Table of density and lattice parameter a for crystals with the cubic Laves structure

The 21 crystals with the cubic Laves structure in the table come with their density and lattice parameter a. These are PBEsol results from GPAW 26.7.0. Mean atomic masses were not calculated. They were taken from the formulas.

```
crystal  mean atomic mass (u)  density (g/cm³)   a (Å)
MgAl2                   26.09            2.338  7.6334
SrAl2                   47.19            3.395  8.2127
MgZn2                   51.69            5.408  7.2488
NaCd2                   82.60            5.821  8.2696
TiZn2                   59.54            6.848  7.0238
NaBi2                  146.98            7.295  9.2947
YFe2                    66.87            7.325  7.1386
HfAl2                   77.48            7.560  7.4196
RbBi2                  167.81            7.731  9.5281
Fe2Ni                   56.79            8.367  6.4674
Cr2Mo                   66.65            8.699  6.7337
ZrMo2                   94.37            8.816  7.5282
NbCu2                   73.33            9.123  6.8425
BaPd2                  116.72            9.301  7.9377
NaAu2                  138.98           11.491  7.8407
TaCr2                   94.98           11.715  6.8620
TaZn2                  103.90           12.050  7.0044
TaCo2                   99.61           13.465  6.6554
ZrW2                   152.97           14.016  7.5766
ScIr2                  143.13           14.540  7.3204
HfHg2                  193.22           15.357  7.9446
```

On the whole, the mean atomic mass is higher in crystals whose density is higher. NbCu2 breaks the pattern when set beside NaBi2. Its density is higher (9.123 g/cm³ against 7.295 g/cm³). Its mean atomic mass, however, is lower (73.33 u against 146.98 u). NbCu2 has the lighter atoms of the two. It is still the denser one. The atoms of NaBi2 each occupy 33.5 Å³, compared with 13.3 Å³ for NbCu2. The extra room per atom is the whole reason NaBi2 is less dense. Another exception is TaCr2 compared with RbBi2. The higher density belongs to TaCr2, with 11.715 g/cm³ versus 7.731 g/cm³ for RbBi2. The mean atomic mass of TaCr2 is still lower, at 94.98 u versus 167.81 u for RbBi2. RbBi2 is less dense than TaCr2 despite its heavier atoms. This comes down to volume per atom. It is 36.0 Å³ for RbBi2 and 13.5 Å³ for TaCr2. Mass over volume per atom gives density, so nothing else is needed to explain it. The density ranges from 2.338 g/cm³ for MgAl2 to 15.357 g/cm³ for HfHg2. The mean density is 4.431 g/cm³ for the 3 crystals that contain aluminium. It is 9.854 g/cm³ for all other entries. NaBi2 and YFe2 have nearly the same density, 7.295 g/cm³ and 7.325 g/cm³. Their mean atomic mass differs clearly: 146.98 u against 66.87 u.